# Calculated minimum optical phonon frequency, maximum zone-centre phonon frequency without LO shift, volume per atom and density of states near the Fermi level for crystals of three elements

All values in the following table come from PBE calculations in VASP and give the minimum optical phonon frequency, maximum zone-centre phonon frequency without LO shift, volume per atom and density of states near the Fermi level of 6 crystals of three elements.

| crystal | structure | min. optical phonon at Γ (cm⁻¹) | max. phonon at Γ, no LO shift (cm⁻¹) | volume per atom (Å³) | DOS within 0.2 eV of the Fermi level (states/eV per atom) |
|---|---|---|---|---|---|
| HfTa2C3 | P-3m1 | 101.88 | 643.52 | 11.62 | 0.28 |
| AlInO3 | cubic perovskite | −298.81 | 758.88 | 10.27 | 0.26 |
| NiAuSi4 | P4/mmm | 44.63 | 330.33 | 15.84 | 0.39 |
| CoNiB2 | Amm2 | 230.66 | 747.37 | 7.94 | 0.53 |
| MnNi2Mo | P4/mmm | 141.58 | 254.38 | 12.66 | 0.86 |
| Al2PtIr | P4/mmm | 54.67 | 383.33 | 14.28 | 0.24 |

The maximum zone-centre phonon frequency without LO shift and the volume per atom broadly move in opposite directions here, with a higher maximum zone-centre phonon frequency without LO shift typically paired with a smaller volume per atom. AlInO3 and CoNiB2 break the pattern: AlInO3 has the higher maximum zone-centre phonon frequency without LO shift of the two (758.88 cm⁻¹ versus 747.37 cm⁻¹), and still its volume per atom (10.27 Å³) is larger than that of CoNiB2 (7.94 Å³). The largest volume per atom in the table belongs to NiAuSi4 (15.84 Å³), and the smallest to CoNiB2 (7.94 Å³). It is worth remembering that PBE usually overestimates volumes slightly, and the densities are correspondingly slightly too low. A negative number in the frequency column stands for an imaginary phonon frequency, so a structure that shows one is not stable in this form.